### Notes on point defects in crystals that contain niobium: density of states near the Fermi level, change in volume per atom and distance to the site's neighbours

This table lists the density of states near the Fermi level, change in volume per atom and distance to the site's neighbours of 8 point defects in crystals that contain niobium. All values were calculated with PBEsol in GPAW 26.7.0.

```json
[
  {"crystal": "NbMo", "crystal structure": "CsCl type", "defect": "6.25% Hf", "DOS within 0.4 eV of the Fermi level (states/eV per atom)": 0.7, "change in volume (%)": 0.483, "mean distance to neighbours (Å)": 2.8014},
  {"crystal": "ScNbSi", "crystal structure": "Fmmm", "defect": "8.33% Al", "DOS within 0.4 eV of the Fermi level (states/eV per atom)": 0.7, "change in volume (%)": 0.685, "mean distance to neighbours (Å)": 2.7216},
  {"crystal": "Nb3Ga", "crystal structure": "Pm-3n", "defect": "Al-doped, cell of 32 atoms", "DOS within 0.4 eV of the Fermi level (states/eV per atom)": 1.3, "change in volume (%)": 0.164, "mean distance to neighbours (Å)": 2.8665},
  {"crystal": "NbC", "crystal structure": "I4/mmm", "defect": "25% S, +1.6% biaxial strain in the (001) plane", "DOS within 0.4 eV of the Fermi level (states/eV per atom)": 0.5, "change in volume (%)": 10.188, "mean distance to neighbours (Å)": 2.4569},
  {"crystal": "NbS", "crystal structure": "WC type", "defect": "25% Ta", "DOS within 0.4 eV of the Fermi level (states/eV per atom)": 0.6, "change in volume (%)": -0.103, "mean distance to neighbours (Å)": 2.4956},
  {"crystal": "TiNbCo4", "crystal structure": "F-43m", "defect": "V-doped, cell of 24 atoms", "DOS within 0.4 eV of the Fermi level (states/eV per atom)": 1.5, "change in volume (%)": -1.161, "mean distance to neighbours (Å)": 2.7299},
  {"crystal": "Ta5NbC6", "crystal structure": "P2/m", "defect": "8.33% P", "DOS within 0.4 eV of the Fermi level (states/eV per atom)": 0.3, "change in volume (%)": 3.876, "mean distance to neighbours (Å)": 2.4223},
  {"crystal": "NbWC2", "crystal structure": "P-6m2", "defect": "P-doped, cell of 32 atoms", "DOS within 0.4 eV of the Fermi level (states/eV per atom)": 0.4, "change in volume (%)": 3.026, "mean distance to neighbours (Å)": 2.3809}
]
```

NbC with 25% S has the largest change in volume per atom in the table, at 10.188 %. V-doped TiNbCo4 has the smallest change in volume per atom, at −1.161 %. Crystals with a higher density of states near the Fermi level tend to have a smaller change in volume per atom. Compare NbMo with 6.25% Hf with NbS with 25% Ta. The density of states near the Fermi level is 0.7 states/eV per atom for NbMo with 6.25% Hf and 0.6 states/eV per atom for NbS with 25% Ta. By the tendency, you would expect the opposite of what we find: the change in volume per atom of NbMo with 6.25% Hf is larger, 0.483 % against −0.103 %. Among the crystals that contain carbon, 3 in all, the mean change in volume per atom is 5.697 %. Among the others it is 0.014 %.